For 9 crystals of space group Pm-3m that contain chlorine I ran r2SCAN calculations in GPAW 26.7.0. The table shows the resulting density, volume per atom and band gap. The mean atomic mass column comes straight from the chemical formula, not from the calculations.

| crystal | density (g/cm³) | volume per atom (Å³) | band gap (eV) | mean atomic mass (u) |
|---|---|---|---|---|
| Li4BrCl3 | 2.50 | 17.794 | 6.829 | 26.75 |
| NaLi3Cl4 | 2.11 | 18.296 | 6.767 | 23.20 |
| Na3LiCl4 | 2.17 | 20.849 | 6.182 | 27.21 |
| Li4Br3Cl | 3.18 | 19.794 | 6.127 | 37.87 |
| Li3ClO | 2.06 | 11.651 | 5.561 | 14.45 |
| CsK3Cl4 | 2.35 | 34.570 | 5.276 | 49.00 |
| Na4Br3Cl | 3.01 | 25.308 | 5.189 | 45.89 |
| Na3ClO | 2.23 | 17.956 | 2.700 | 24.08 |
| Ca3AsCl3 | 2.63 | 27.161 | 2.202 | 43.07 |

- Crystals with a larger volume per atom mostly have a higher mean atomic mass as well, though not in every case.
- It doesn't hold for every pair. For NaLi3Cl4 I get a volume per atom of 18.296 Å³ and a mean atomic mass of 23.20 u, for Li4BrCl3 a volume per atom of 17.794 Å³ and a mean atomic mass of 26.75 u, so NaLi3Cl4 has the larger volume per atom but its mean atomic mass is lower.
- CsK3Cl4 has the largest volume per atom in the table at 34.570 Å³, and Li3ClO has the smallest volume per atom at 11.651 Å³.